## Calculated formation energy, mean nearest-neighbour distance and density of crystals of space group R32

Included here are 9 crystals of space group R32, each with its formation energy, mean nearest-neighbour distance and density. The calculations were carried out in MACE 0.3.16 at the MACE-MPA-0 level.

```
crystal    formation energy (eV/atom)  mean nearest-neighbour distance (Å)  density (g/cm³)
Ta3CN2                        -0.7801                                 2.23             14.5
SrHf3O6                       -3.1344                                 2.10              9.2
YAuO3                         -1.6312                                 2.22              7.7
Zr2HfS3                       -1.5371                                 2.62              7.2
CdTiO3                        -2.3411                                 2.03              5.7
SrZr3O6                       -3.0787                                 2.13              5.6
CsLiNb2O6                     -2.3683                                 2.21              5.1
SrTi3O6                       -2.9849                                 2.00              4.7
AlInS3                        -0.7344                                 2.47              3.9
```

Ta3CN2 has the highest density of all entries, at 14.5 g/cm³. At the other end is AlInS3, with 3.9 g/cm³. No consistent link between mean nearest-neighbour distance and density is apparent in these data. Moving down the group in the series SrTi3O6 4.7 g/cm³, SrZr3O6 5.6 g/cm³, SrHf3O6 9.2 g/cm³, the density goes up with each step. For Ta3CN2 and YAuO3, the mean nearest-neighbour distance is much the same, 2.23 Å as against 2.22 Å. The density is not: 14.5 g/cm³ for Ta3CN2 and 7.7 g/cm³ for YAuO3.